I ran PBE calculations in the unnamed code for 6 crystals of space group I4_1/amd that contain zinc, and the table gives the density and volume per atom that came out of them. The mean atomic mass is not a result of the calculations. It follows from the formula.

```
crystal  density (g/cm³)  volume per atom (Å³)  mean atomic mass (u)
Zn2Sb              4.200                33.277                 84.17
Zn2Se              6.124                18.957                 69.91
Zn                 6.263                17.335                 65.38
ZnRe2             14.717                16.466                145.93
Zn2H               5.908                12.346                 43.92
ZnC2               5.619                 8.807                 29.80
```

A larger volume per atom usually goes with a higher mean atomic mass here. The tendency does not hold for Zn2Se and ZnRe2. The volume per atom of Zn2Se is 18.957 Å³ and that of ZnRe2 is 16.466 Å³, but the mean atomic mass of Zn2Se, 69.91 u, is lower than the 145.93 u of ZnRe2. I find the largest volume per atom for Zn2Sb, 33.277 Å³, and the smallest for ZnC2, 8.807 Å³. Volumes calculated with PBE are usually a little larger than measured ones, which makes the densities slightly too low.